Crystals that contain indium: band gaps

The data cover 8 crystals that contain indium. Their band gaps were computed in VASP at the r2SCAN+rVV10 level. A prior relaxation with r2SCAN provided the structures for these calculations. The column with the mean atomic mass comes from the formula alone.

```json
[
  {"crystal": "AlGaInSb2P", "structure": "C222_1", "mean atomic mass (u)": 81, "band gap (eV)": 0.52},
  {"crystal": "La2In8Ir", "structure": "P4/mmm", "mean atomic mass (u)": 126, "band gap (eV)": 0.00},
  {"crystal": "InCu2Ag", "structure": "F-43m", "mean atomic mass (u)": 87, "band gap (eV)": 0.00},
  {"crystal": "In2TeS", "structure": "Ima2", "mean atomic mass (u)": 97, "band gap (eV)": 0.15},
  {"crystal": "AlGa3In2Sb5As", "structure": "Cm", "mean atomic mass (u)": 96, "band gap (eV)": 0.00},
  {"crystal": "In6P5N", "structure": "P31m", "mean atomic mass (u)": 71, "band gap (eV)": 0.32},
  {"crystal": "InCuAg2", "structure": "P3m1", "mean atomic mass (u)": 99, "band gap (eV)": 0.00},
  {"crystal": "In2PO5", "structure": "P-1", "mean atomic mass (u)": 43, "band gap (eV)": 2.73}
]
```

Crystals with a larger band gap mostly have a lower mean atomic mass. This is a tendency, and exceptions occur. Against the trend, the mean atomic mass of In2TeS is higher than that of InCu2Ag, at 97 u against 87 u. This holds although the band gap of In2TeS is larger, at 0.15 eV against 0.00 eV.